Calculated values of the density, bulk modulus and maximum zone-centre phonon frequency without LO shift for 10 crystals that contain aluminium are summarized below. The calculations used PBE as implemented in VASP.

```
crystal,density (g/cm³),bulk modulus (GPa),"max. phonon at Γ, no LO shift (cm⁻¹)"
AlPt (CsCl type),12.5,186,210.18
Al2O3 (C2/m),3.5,186,805.57
Al3Ni2Rh (P4/mmm),6.6,170,361.10
ZrAl3 (Cu3Au type),4.1,103,318.83
AlGa2P2N (P3m1),3.9,96,545.91
AlP (zinc blende),2.3,83,426.59
AlIn5P6 (P3m1),4.3,63,423.00
Al2GaInSb4 (P-42m),4.8,45,305.90
AlCl3 (R-3c),2.6,36,350.59
Li2AlTl (Heusler),5.6,33,309.05
```

The highest density in the table belongs to AlPt (12.5 g/cm³), and the lowest to AlP (2.3 g/cm³). In general, the maximum zone-centre phonon frequency without LO shift is lower where the density is higher, with some exceptions. An example that departs from the trend is Al2O3. Its density of 3.5 g/cm³ lies above the 2.3 g/cm³ of AlP, yet its maximum zone-centre phonon frequency without LO shift is higher: 805.57 cm⁻¹ against 426.59 cm⁻¹. With PBE, volumes usually come out slightly larger than measured, so the calculated densities are slightly too low.